Table 1 lists the minimum optical phonon frequency, volume per atom, density and maximum zone-centre phonon frequency without LO shift of 18 crystals of space group P6_3/mmc. I calculated all values with LDA in SIESTA 5.4.2.

```
crystal   min. optical phonon at Γ (cm⁻¹)  volume per atom (Å³)  density (g/cm³)  max. phonon at Γ, no LO shift (cm⁻¹)
Ir2Si                              -145.7                13.344             17.1                                371.69
NaLiSe2                              12.4                20.662              3.8                                259.88
HfTe2                                17.1                28.526              8.4                                186.93
LiGePb                               17.9                21.693              7.3                                299.80
HfSe2                                19.8                23.529              7.9                                230.54
InCuO2                               24.9                13.303              6.6                                736.22
SrIn2As2                             30.1                27.277              5.7                                217.60
CaInAs                               32.5                23.827              5.3                                229.38
Na3Bi                                35.2                28.876              4.0                                193.34
LiSiPb                               45.0                20.452              6.6                                325.47
Na3Sb                                48.4                27.384              2.9                                207.40
SrIrAs                               54.5                22.121              8.9                                253.25
LiTaO2                               58.6                 9.128             10.0                                706.60
InC                                  59.2                15.805              6.7                                508.36
Na3As                                62.3                23.419              2.6                                223.64
ScInO3                               69.5                12.428              5.6                                662.08
YAl3                                131.8                18.629              3.8                                339.57
MgO                                 294.6                10.877              3.1                                550.74
```

The volume per atom and the maximum zone-centre phonon frequency without LO shift broadly run against each other in this table. A larger volume per atom usually comes with a lower maximum zone-centre phonon frequency without LO shift. An exception is InCuO2: its volume per atom of 13.303 Å³ is larger than that of MgO (10.877 Å³), but its maximum zone-centre phonon frequency without LO shift is higher, 736.22 cm⁻¹ compared with 550.74 cm⁻¹.

In the series Na3As 223.64 cm⁻¹, Na3Sb 207.40 cm⁻¹, Na3Bi 193.34 cm⁻¹, where only one element changes down a group, the maximum zone-centre phonon frequency without LO shift falls at every step. Averaged over the 4 crystals that contain oxygen, the maximum zone-centre phonon frequency without LO shift is 663.91 cm⁻¹. For the other crystals the mean is 274.77 cm⁻¹.

I follow the usual convention of reporting imaginary phonon frequencies as negative values. A structure with such a frequency is not stable in this form.